## Computed bulk modulus, elastic constant C44 and mean nearest-neighbour distance of crystals of space group Fd-3m that contain sulfur

This record gives calculated bulk modulus, elastic constant C44 and mean nearest-neighbour distance for 7 crystals of space group Fd-3m that contain sulfur. The calculations were run in VASP 6.6.1 with PBEsol.

| crystal | bulk modulus (GPa) | C44 (GPa) | mean nearest-neighbour distance (Å) |
|---|---|---|---|
| WS2 | 88.63 | 62 | 2.4129 |
| Pt3S4 | 147.38 | 46 | 2.3405 |
| HfS2 | 46.04 | 40 | 2.5281 |
| TiS2 | 52.92 | 39 | 2.4050 |
| ZrS2 | 41.65 | 36 | 2.5509 |
| SnS2 | 41.21 | 35 | 2.5721 |
| CsAlS2 | 39.74 | 22 | 2.6902 |

The bulk modulus was highest for Pt3S4 (147.38 GPa) and lowest for CsAlS2 (39.74 GPa). In most cases, the crystals with the larger mean nearest-neighbour distance showed the lower bulk modulus. Against the tendency, WS2 shows a larger mean nearest-neighbour distance than TiS2 (2.4129 Å vs. 2.4050 Å), while its bulk modulus is higher (88.63 GPa vs. 52.92 GPa). Replacing one element by the next one down its group did not change the bulk modulus in one direction (TiS2 52.92 GPa, ZrS2 41.65 GPa, HfS2 46.04 GPa).